## Bulk modulus and minimum optical phonon frequency across crystals of three elements

The bulk modulus and minimum optical phonon frequency shown below for 11 crystals of three elements were calculated with MACE-MPA-0, with every run done in MACE 0.3.16.

| crystal | bulk modulus (GPa) | min. optical phonon at Γ (cm⁻¹) |
|---|---|---|
| LiAlGe (half-Heusler) | 57 | 257.71 |
| Si5SnC6 (Pm) | 191 | 131.15 |
| GeC3O8 (C2) | 71 | 104.43 |
| Fe2Ni3Pt3 (Cmmm) | 216 | 88.46 |
| FeCo2Pt3 (Pmmm) | 224 | 41.73 |
| GePb3C2 (P3m1) | 54 | 32.74 |
| Al4InSb5 (R3m) | 49 | 31.15 |
| Ge4Te3Se (P4/mmm) | 52 | -99.14 |
| CsAlSe2 (Fd-3m) | 28 | -118.87 |
| Lu3GaN4 (Pm-3m) | 192 | -147.39 |
| ZnSiN2 (P-6m2) | 207 | -444.49 |

Knowing the bulk modulus of a crystal in this set tells us little about its minimum optical phonon frequency. The highest minimum optical phonon frequency in the table, 257.71 cm⁻¹, is found for LiAlGe. At the other end, ZnSiN2 has the lowest minimum optical phonon frequency, -444.49 cm⁻¹.

A negative value in this table stands for an imaginary phonon frequency. An imaginary frequency means that the structure is not stable in this form.